Bulk modulus, Young's modulus and formation energy of crystals that contain hafnium

Using UPET with PET-OMat-S, the bulk modulus, Young's modulus and formation energy were calculated for 8 crystals that contain hafnium. The table below shows what came out.

```
crystal       structure  bulk modulus (GPa)  Young's modulus (GPa)  formation energy (eV/atom)
HfNbSi2C4          P3m1               172.4                    167                      0.0501
HfMo2       cubic Laves               195.4                    164                     -0.1605
ZrHfFe4           P-6m2               105.7                    154                     -0.2857
ZrHfCu2Si4         P4mm               128.3                    201                     -0.4875
HfVSi2           Pmn2_1               160.9                    240                     -0.5901
Hf2Ni8AsP3         Amm2               189.9                    203                     -0.7068
Hf3NbC4           Pm-3m               244.7                    434                     -0.9011
ZrHf2TiN4            Cm               244.8                    346                     -1.7916
```

Among these crystals, the formation energy is highest for HfNbSi2C4, where it reaches 0.0501 eV/atom. It is lowest for ZrHf2TiN4, at -1.7916 eV/atom. In this table, a higher formation energy mostly comes with a lower Young's modulus. We should read this as a tendency, since not every pair of crystals follows it. One exception is given by HfNbSi2C4 and ZrHfFe4, with values of formation energy of 0.0501 eV/atom and -0.2857 eV/atom and values of Young's modulus of 167 GPa and 154 GPa. Here the crystal with the higher formation energy, HfNbSi2C4, has the higher Young's modulus.